Calculated density and volume per atom of crystals that contain zirconium

Calculations with PBE in SIESTA were carried out for 12 crystals that contain zirconium, and the resulting density and volume per atom are tabulated below.

| crystal | structure | density (g/cm³) | volume per atom (Å³) |
|---|---|---|---|
| ZrHf4GeO12 | I222 | 4.232 | 23.322 |
| Zr2HfTaGe4 | Pmmm | 9.178 | 18.826 |
| Zr3HfAl12 | Amm2 | 4.630 | 17.392 |
| ZrHfTi2Si4 | Pm | 6.085 | 16.299 |
| BaZr2PbO6 | P4/mmm | 6.914 | 14.961 |
| ZrHfO4 | I-4m2 | 6.394 | 14.444 |
| ZrInN2 | P4/mmm | 7.454 | 13.035 |
| ZrHfGe2O8 | I-4m2 | 6.188 | 12.143 |
| Zr5Hf2N7 | C2/m | 8.942 | 12.086 |
| ZrNbO4 | Pc | 5.948 | 11.546 |
| ZrGe3O8 | Cmmm | 5.571 | 10.858 |
| ZrBe12 | I4/mmm | 2.829 | 9.003 |

No clear relation between the volume per atom and the density can be seen in this table. The density is obtained as the mean atomic mass divided by the volume per atom. With the mass in u and the volume in Å³, the quotient is multiplied by 1.6605 to give g/cm³. Of the crystals listed, Zr2HfTaGe4 has the highest density (9.178 g/cm³), while ZrBe12 has the lowest density (2.829 g/cm³). The crystals ZrHfGe2O8 and Zr5Hf2N7 have nearly the same volume per atom (12.143 Å³ and 12.086 Å³), yet their values of density differ clearly: 6.188 g/cm³ against 8.942 g/cm³.